**Minimum direct gap and effective hole mass of crystals that contain antimony**

The table lists the minimum direct gap and effective hole mass of 7 crystals that contain antimony. We calculate all values with PBE in Quantum ESPRESSO.

```
crystal,minimum direct gap (eV),hole mass (mₑ)
Li3SbO4 (Pmn2_1),2.790,1.2
LiSbO2 (R-3m),1.177,1.2
Ba2BiSbO6 (Fm-3m),2.719,0.7
SiSbAsO7 (P6_3),2.164,3.2
Al3In2Sb4As (Imm2),0.299,0.1
Al4InSb5 (R3m),0.627,0.1
Tl3SbTe3 (R3m),0.642,0.7
```

Li3SbO4 has the largest minimum direct gap in the table (2.790 eV), and Al3In2Sb4As has the smallest minimum direct gap (0.299 eV). Crystals with a larger minimum direct gap tend to have a larger effective hole mass as well. Ba2BiSbO6 does not follow this trend. Its minimum direct gap is larger than that of LiSbO2 (2.719 eV against 1.177 eV), but its effective hole mass is smaller (0.7 mₑ against 1.2 mₑ). The mean minimum direct gap is 2.212 eV for the 4 crystals that contain oxygen, compared with 0.523 eV for the rest of the table.